### Results for films that contain selenium: surface energy and mean nearest-neighbour distance

The following table gives the surface energy and mean nearest-neighbour distance of 14 films that contain selenium, as calculated in MACE with MACE-MPA-0.

| crystal | crystal structure | film | surface energy (J/m²) | mean nearest-neighbour distance (Å) |
|---|---|---|---|---|
| Ti2GaSeS2(100) | C2 | 10.6 Å | −0.032 | 2.4480 |
| Sb4Te3Se3(010) | C2/m | 4.1 Å | 0.134 | 2.6779 |
| K4ZnSeC(11-20) | R3m | 13.8 Å | 0.192 | 2.6376 |
| Ge2SnTeSe2(11-20) | P3m1 | 8.3 Å | 0.196 | 2.6774 |
| Ag3PSe4(100) | Pmn2_1 | 15.7 Å | 0.217 | 2.3887 |
| Cd2SeS(11-20) | R3m | 4.3 Å | 0.220 | 2.5300 |
| Cd3Se2S(10-10) | P-3m1 | 3.4 Å | 0.237 | 2.5641 |
| HgSe(10-10) | P3_121 | 6.2 Å | 0.239 | 2.5429 |
| MgZn2Se3(010) | Imm2 | 18.3 Å | 0.295 | 2.4845 |
| NaCrSe2(11-20) | R-3m | 3.8 Å | 0.392 | 2.5482 |
| SrMgTeSe(11-20) | R3m | 6.5 Å | 0.500 | 2.7633 |
| NaLiY2Se4(010) | C2/m | 4.1 Å | 0.563 | 2.6444 |
| ZrVSe4(010) | Pc | 12.6 Å | 0.571 | 2.5558 |
| CuPSe(001) | Pnma | 10.7 Å | 0.774 | 2.2198 |

In this table, the mean nearest-neighbour distance and the surface energy show no clear relation to each other. The largest mean nearest-neighbour distance in the table belongs to SrMgTeSe(11-20) (2.7633 Å), and the smallest belongs to CuPSe(001) (2.2198 Å).